Computed maximum atomic spin moment and band gap of crystals of space group C2/m that contain oxygen

For 8 crystals of space group C2/m that contain oxygen, the maximum atomic spin moment and band gap were computed with RPBE in SIESTA 5.4.2. The table shows them. The geometries come from a prior relaxation with PBEsol.

| crystal | max. spin moment of an atom (μB) | band gap (eV) |
|---|---|---|
| Sr2NbRuO6 | 0.7 | 0.000 |
| Mn5O8 | 4.1 | 0.000 |
| CrAuO2 | 2.6 | 0.788 |
| CrAgO2 | 2.6 | 0.963 |
| CuCrO2 | 2.7 | 1.380 |
| Li2MnO3 | 2.7 | 1.584 |
| LiCrO2 | 2.5 | 1.641 |
| KCrO2 | 2.7 | 1.718 |

I see no clear link between the band gap and the maximum atomic spin moment here.